For 8 crystals of space group I-4 that contain nitrogen we calculated the mean nearest-neighbour distance and density with PET-OMAD-S+D3(BJ), using UPET 0.3.1. The results are collected in the table below. The mean atomic mass in the table is not a calculated result. It follows directly from the formula.

```
crystal    mean nearest-neighbour distance (Å)  density (g/cm³)  mean atomic mass (u)
SiGe5N8                                 1.7993             5.51                  35.9
Ga4As2PN                                2.1337             5.44                  59.2
AlAgSi2N4                               1.8262             4.96                  30.9
AlCuSi2N4                               1.7961             4.36                  25.3
Mg2SiSnN4                               1.8746             4.35                  31.4
Si5GeN8                                 1.7427             3.96                  23.2
NaAlSi2N4                               1.8197             3.29                  20.3
LiAlSi2N4                               1.7883             3.20                  18.3
```

Of the crystals listed, SiGe5N8 has the highest density (5.51 g/cm³) and LiAlSi2N4 has the lowest density (3.20 g/cm³). Sorting by mean atomic mass and by density gives broadly similar orders, since crystals with a higher mean atomic mass tend to have a higher density. Ga4As2PN and SiGe5N8 go against this tendency. The mean atomic mass of Ga4As2PN (59.2 u) is higher than that of SiGe5N8 (35.9 u), yet its density (5.44 g/cm³) is lower than the density of SiGe5N8 (5.51 g/cm³). The mean density is 3.95 g/cm³ among the 4 crystals that contain aluminium and 4.81 g/cm³ among those that do not.